# Calculated band gaps of crystals of space group Pm

The band gaps given here for 7 crystals of space group Pm were calculated, with r2SCAN+rVV10 as the method and VASP 6.6.1 as the code. The geometries used here come from an earlier relaxation with rev-vdW-DF2. The mean atomic mass is listed for reference and follows from the formula, not from any calculation.

```
crystal     mean atomic mass (u)  band gap (eV)
AlB5N6                        14           2.51
AlB5P6                        22           0.62
AlB5As6                       44           0.76
AlB5Sb6                       68           0.15
Ti4Te6SeS                     89           0.00
PtSnSe3S                      97           0.39
Re2W2Te5S3                   123           0.00
```

The series AlB5N6 2.51 eV, AlB5P6 0.62 eV, AlB5As6 0.76 eV, AlB5Sb6 0.15 eV replaces one element by the next member of its group, and the band gap goes up and down along the way. In most cases, the crystal with the higher mean atomic mass has the smaller band gap. Against the tendency, the band gap of AlB5As6 is larger than that of AlB5P6 (0.76 eV against 0.62 eV), even though AlB5As6 has the higher mean atomic mass (44 u against 22 u). For the 3 entries that contain sulfur, the band gap averages 0.13 eV. The remaining entries average 1.01 eV.